## Results for crystals that contain aluminium: minimum direct gaps

For 8 crystals that contain aluminium, I calculated the minimum direct gaps with evGW@r2SCAN in VASP 6.6.1, and the results are in the table below. Before these calculations, I relaxed the structures with r2SCAN. As for the mean atomic mass, that is taken from the formula rather than calculated.

```
crystal    structure  mean atomic mass (u)  minimum direct gap (eV)
AlB2N3          Imm2                 15.10                      5.3
AlBP2         Pmn2_1                 24.93                      1.6
LaYAl2O6      P4/mmm                 37.78                      6.0
AlCuS2      P6_3/mmc                 38.66                      2.8
AlAgS2      P6_3/mmc                 49.74                      3.4
LaAl2BiO6     P4/mmm                 49.78                      5.1
Ba2TaAlO6      Fm-3m                 57.86                      6.1
AlCdAsSe         R3m                 73.32                      2.4
```

In terms of minimum direct gap, the range runs from 1.6 eV for AlBP2 up to 6.1 eV for Ba2TaAlO6. As far as this table goes, knowing the minimum direct gap tells you little about the mean atomic mass. Taking the 3 crystals that contain oxygen, the mean minimum direct gap is 5.7 eV, against 3.1 eV for the rest.

Keep in mind that some of these crystals exist only on paper, and the calculations say nothing about whether each one can be made.